The following table reports calculated values of the minimum direct gap and elastic constant C13 for 14 crystals that contain oxygen, obtained at the PBEsol level in the unnamed plane-wave code. Calculations such as these say nothing about whether all of the crystals can be made, and some remain purely hypothetical.

```
crystal             minimum direct gap (eV)  C13 (GPa)
K2Na2I2O (I4/mmm)                       1.4         12
GeSnO2 (P4mm)                           1.7         13
BeSO4 (I-4)                             7.2         25
Ba4SrO5 (I4/m)                          2.0         49
TiO2 (P6_222)                           3.5         71
Ca2ZnO3 (P-3m1)                         3.3         80
ScInO3 (R-3c)                           1.9         92
Li2TaNbO6 (R-3)                         3.0        102
NaLaHf2O6 (P4/mmm)                      3.6        104
ThSO (P4/nmm)                           0.9        109
MgAlInO4 (R3m)                          2.8        114
Ti2AlCuO6 (R3)                          1.1        127
HfTiZn2O6 (R3)                          3.2        136
TaAlO4 (I4_1/amd)                       4.0        163
```

The highest elastic constant C13 in the set belongs to TaAlO4 (163 GPa), and the lowest to K2Na2I2O (12 GPa). Knowing the minimum direct gap of a crystal in this set says little about its elastic constant C13, since the two vary without any evident pattern. Those 3 crystals in the table that contain aluminium show a mean elastic constant C13 of 135 GPa, the rest one of 72 GPa.